## Comparing maximum shift of a host atom, outward shift of the neighbours and gap between filled and empty levels across point defects in crystals that contain hafnium

The following table covers 7 point defects in crystals that contain hafnium. It shows their calculated maximum shift of a host atom, outward shift of the neighbours and gap between filled and empty levels, obtained with r2SCAN in VASP 6.6.1.

| crystal | crystal structure | defect | max. shift of a host atom (Å) | mean outward shift of neighbours (Å) | gap between filled and empty levels (eV) |
|---|---|---|---|---|---|
| Zr3HfO8 | Amm2 | Hf-on-Zr antisite (site 1 of 2), cell of 24 atoms | 0.0 | -0.024 | 4.71 |
| ZrHfO4 | Pc | Hf-on-Zr antisite, cell of 24 atoms | 0.0 | -0.017 | 4.51 |
| ZrHf2SnO8 | I-42m | Zr-on-Hf antisite, cell of 24 atoms | 0.0 | 0.021 | 4.41 |
| HfGe2SnO8 | Cmm2 | Hf-on-Ge antisite (site 2 of 2), cell of 24 atoms | 0.2 | 0.114 | 3.08 |
| ZrHfN2O | Cm | Hf vacancy (site 1 of 3), cell of 29 atoms | 0.8 | 0.229 | 0.68 |
| HfSiS | P4/nmm | Hf vacancy, cell of 23 atoms | 0.1 | 0.007 | 0.00 |
| HfPtSi | Pnma | Pt-on-Si antisite, cell of 24 atoms | 0.2 | 0.047 | 0.00 |

On the whole, a larger outward shift of the neighbours goes with a larger maximum shift of a host atom in this table. A few crystals may not follow this. Not every pair fits. Compare the Zr-on-Hf antisite in ZrHf2SnO8 (outward shift of the neighbours 0.021 Å, maximum shift of a host atom 0.0 Å) with the Hf vacancy in HfSiS (outward shift of the neighbours 0.007 Å, maximum shift of a host atom 0.1 Å). The outward shift of the neighbours is larger for the Zr-on-Hf antisite in ZrHf2SnO8, and yet the maximum shift of a host atom is smaller. The largest outward shift of the neighbours in this set belongs to the Hf vacancy in ZrHfN2O, and the smallest outward shift of the neighbours belongs to the Hf-on-Zr antisite in Zr3HfO8. Their values are 0.229 Å and -0.024 Å.